Let's start with the table. It holds the distance to the site's neighbours, change in volume per atom and density of states near the Fermi level of 12 point defects in crystals that contain lanthanum, all computed with PBEsol in the unnamed plane-wave code.

```
crystal    crystal structure                                             defect  mean distance to neighbours (Å)  change in volume (%)  DOS within 0.4 eV of the Fermi level (states/eV per atom)
LaCuO3                  R-3c                         Cl-doped, cell of 40 atoms                            2.155                  3.35                                                        0.3
LaNiAuSn2               Cmme                         As-doped, cell of 30 atoms                            2.620                 -1.15                                                        0.4
LaNiBN                P4/nmm                                              25% S                            1.922                  6.24                                                        0.4
LaBC                    I4mm                         Ca-doped, cell of 24 atoms                            2.854                 -1.19                                                        0.4
LaSi2               I4_1/amd                         In-doped, cell of 30 atoms                            2.546                  1.66                                                        0.5
LaCd2Ru2B             P4/mmm                         Ag-doped, cell of 24 atoms                            2.243                  1.09                                                        0.6
LaMgGa                 P-62m                         Sn-doped, cell of 27 atoms                            3.263                  0.15                                                        0.6
La3GaO                 Pm-3m                          B-doped, cell of 40 atoms                            2.528                  2.44                                                        0.7
La8Pt5Ir                 I-4                                           6.25% Hf                            2.743                 -1.06                                                        0.8
La2Co3                  Cmce                                           16.7% Fe                            2.349                  0.86                                                        1.1
La6MgAl               P4/mmm                         Pb-doped, cell of 32 atoms                            3.507                 -0.20                                                        1.2
La                       hcp  6.25% Y, +0.8% biaxial strain in the (0001) plane                            3.674                  0.14                                                        1.8
```

- If you scan the distance to the site's neighbours column, the top value belongs to La with 6.25% Y with 3.674 Å and the bottom value to LaNiBN with 25% S with 1.922 Å.
- As a rough pattern, crystals with a larger distance to the site's neighbours tend to have a smaller change in volume per atom, though not every pair follows it.
- One pair that breaks the pattern is Sn-doped LaMgGa and As-doped LaNiAuSn2. The distance to the site's neighbours of Sn-doped LaMgGa is 3.263 Å and that of As-doped LaNiAuSn2 is 2.620 Å, yet the change in volume per atom of Sn-doped LaMgGa, 0.15 %, is larger than the -1.15 % of As-doped LaNiAuSn2.